The table collects the calculated volume per atom and density of 11 crystals of three elements, obtained with PET-OMat-S as implemented in UPET 0.3.1. The mean atomic mass listed in the table is obtained from the formula alone, not from the calculations.

```
crystal   structure  mean atomic mass (u)  volume per atom (Å³)  density (g/cm³)
AlB3N4        P-43m                 14.43                  7.09              3.4
In2SbAs          P1                106.58                 32.98              5.4
BeAlCo2     Heusler                 38.47                 10.26              6.2
Al2NiRu        Cmmm                 53.43                 12.80              6.9
Zr5CN4         C2/m                 52.42                 12.33              7.1
Nb3Mn8Al       P3m1                 62.10                 12.91              8.0
AlBiO3          R3m                 56.79                 11.50              8.2
YInAu         P-62m                133.57                 23.20              9.6
ZrHfN2         R-3m                 74.43                 11.91             10.4
ZrHf4C5        R-3m                 86.52                 12.63             11.4
NbW3C3          R3m                 97.21                 11.67             13.8
```

The largest volume per atom in the table is found for In2SbAs (32.98 Å³), and the smallest volume per atom for AlB3N4 (7.09 Å³). A broad positive relation between volume per atom and mean atomic mass is seen: the crystals with a larger volume per atom mostly show a higher mean atomic mass. An exception to this tendency is provided by Al2NiRu and NbW3C3: Al2NiRu has the larger volume per atom of the two (12.80 Å³ against 11.67 Å³), yet its mean atomic mass (53.43 u) is lower than that of NbW3C3 (97.21 u). A mean volume per atom of 10.91 Å³ is obtained for the 5 crystals that contain aluminium, and one of 17.45 Å³ for the rest.